## Results for crystals that contain antimony: formation energy and mean nearest-neighbour distance

Below you find the formation energy and mean nearest-neighbour distance for 10 crystals that contain antimony. The numbers are calculated values. We used AM05 in VASP 6.6.1. The mean atomic mass is listed for comparison. It is worked out from the formula alone.

\begin{tabular}{lrrr}
\hline
crystal & formation energy (eV/atom) & mean atomic mass (u) & mean nearest-neighbour distance (Å) \\
\hline
In5Sb4N (R3m) & 0.15 & 107.5 & 2.6277 \\
Ag3Sb (Pmm2) & 0.06 & 111.3 & 2.9021 \\
In4BiSbP2 (Pmm2) & -0.05 & 106.5 & 2.6639 \\
In5Sb4P (R3m) & -0.09 & 109.2 & 2.7429 \\
Ga3In2Sb5 (R3m) & -0.10 & 104.8 & 2.6980 \\
In5Sb4As (R3m) & -0.11 & 113.6 & 2.7725 \\
Al2GaSb2As (P3m1) & -0.16 & 73.7 & 2.5614 \\
MgAgSb (half-Heusler) & -0.23 & 84.6 & 2.8035 \\
MgCuSb (half-Heusler) & -0.27 & 69.9 & 2.6709 \\
KNa2Sb (Heusler) & -0.39 & 51.7 & 3.3551 \\
\hline
\end{tabular}

Of all crystals here, In5Sb4N has the highest formation energy: 0.15 eV/atom. KNa2Sb has the lowest formation energy: -0.39 eV/atom. In most cases a higher formation energy goes with a higher mean atomic mass.

Take In5Sb4N and In5Sb4As. The formation energy of In5Sb4N is higher, 0.15 eV/atom against -0.11 eV/atom. But its mean atomic mass is lower, 107.5 u against 113.6 u. Look at In5Sb4N 0.15 eV/atom, In5Sb4P -0.09 eV/atom, In5Sb4As -0.11 eV/atom. One element goes down the group, and the formation energy drops step by step. The 5 crystals that contain indium have a mean formation energy of -0.04 eV/atom. For the others the mean is -0.20 eV/atom.